For 7 crystals that contain silicon, we report the density, density of states near the Fermi level and volume per atom as obtained from calculations with PBEsol+D3, run in GPAW. The mean atomic mass listed here follows from the formula and is therefore independent of the calculations.

```
crystal	structure	density (g/cm³)	DOS within 0.2 eV of the Fermi level (states/eV per atom)	mean atomic mass (u)	volume per atom (Å³)
SiC	rock salt	4.061	0.14	20.0	8.20
CaAl2Si2	P-3m1	2.454	0.15	30.0	20.33
Si3Ge2SnC2	P3m1	4.614	0.16	46.5	16.74
Si2GeC	Pmm2	3.807	0.17	35.2	15.36
Si3Ge2PbC2	P3m1	5.510	0.18	57.6	17.36
Si3GeC2	I-4m2	3.825	0.20	30.2	13.09
MgSiAs2	P3m1	3.597	0.25	50.6	23.34
```

As a rule, though not without exceptions, the crystals whose mean atomic mass is higher are also those whose density of states near the Fermi level is higher. One departure from this trend is Si3Ge2SnC2: its mean atomic mass of 46.5 u is higher than that of Si3GeC2 (30.2 u), yet its density of states near the Fermi level, 0.16 states/eV per atom, is lower than the 0.20 states/eV per atom of Si3GeC2.